For 7 crystals that contain tellurium, density, density of states near the Fermi level and mean nearest-neighbour distance were calculated with PBEsol using GPAW. The results are listed below.

| crystal | density (g/cm³) | DOS within 0.2 eV of the Fermi level (states/eV per atom) | mean nearest-neighbour distance (Å) |
|---|---|---|---|
| GaAuTeSe (P4mm) | 9.014 | 0.362 | 2.6875 |
| GeAs2Te2S2 (I-4m2) | 5.683 | 0.322 | 2.6520 |
| Cd2TeSe (P4/mmm) | 7.292 | 0.370 | 2.9018 |
| TeSe (zinc blende) | 4.741 | 0.956 | 2.8641 |
| CuPbTe2 (P4/mmm) | 8.153 | 0.615 | 2.9390 |
| BeGeTeC (I2_12_12_1) | 5.534 | 0.159 | 2.0741 |
| BeCdTeSe (Amm2) | 6.160 | 0.174 | 2.5095 |

- Crystals with a higher density of states near the Fermi level mostly have a larger mean nearest-neighbour distance as well.
- The tendency does not hold for TeSe and Cd2TeSe. With density of states near the Fermi level values of 0.956 states/eV per atom and 0.370 states/eV per atom, the mean nearest-neighbour distance of TeSe is smaller: 2.8641 Å against 2.9018 Å.
- Mean nearest-neighbour distance is largest for CuPbTe2 (2.9390 Å) and smallest for BeGeTeC (2.0741 Å).